Elastic constant C11 and minimum optical phonon frequency of crystals of four elements

The table below lists the elastic constant C11 and minimum optical phonon frequency of 13 crystals of four elements, all calculated with PET-OMAD-S in UPET 0.3.1.

| crystal | structure | C11 (GPa) | min. optical phonon at Γ (cm⁻¹) |
|---|---|---|---|
| Li2SnPbTe4 | I-4 | 24.4 | 20.90 |
| MgPbTeSe | P3m1 | 42.4 | 15.52 |
| Cs2GaTlCl6 | P4/mmm | 47.4 | -120.89 |
| Sr2TlCdHg4 | R-3m | 53.6 | 27.61 |
| NaTl2RhF6 | Fm-3m | 85.2 | 24.23 |
| SrMg2AsP | P4mm | 85.9 | 82.61 |
| Ga2In4Sb3P3 | P3m1 | 90.3 | 25.65 |
| GaAgTeSe | P4/mmm | 100.5 | -56.96 |
| InBSbAs | R3m | 112.6 | 54.39 |
| Al2GaP2N | I-4m2 | 206.5 | 107.87 |
| LaNi2B2C | I4/mmm | 256.0 | 105.05 |
| Ta2NbMoC2 | P3m1 | 417.2 | 50.22 |
| Zr2VCN2 | I4mm | 426.8 | 97.98 |

Among these crystals, Cs2GaTlCl6 has the lowest minimum optical phonon frequency, -120.89 cm⁻¹, while Al2GaP2N has the highest minimum optical phonon frequency, 107.87 cm⁻¹. The minimum optical phonon frequency and the elastic constant C11 broadly move together here. Where the minimum optical phonon frequency is higher, the elastic constant C11 is mostly higher too. Compare Sr2TlCdHg4 with GaAgTeSe. Although Sr2TlCdHg4 has a higher minimum optical phonon frequency (27.61 cm⁻¹ versus -56.96 cm⁻¹), its elastic constant C11 is lower (53.6 GPa versus 100.5 GPa).

When reading the phonon frequencies below, treat any negative entry as an imaginary frequency, which tells us that the structure is not stable as it stands.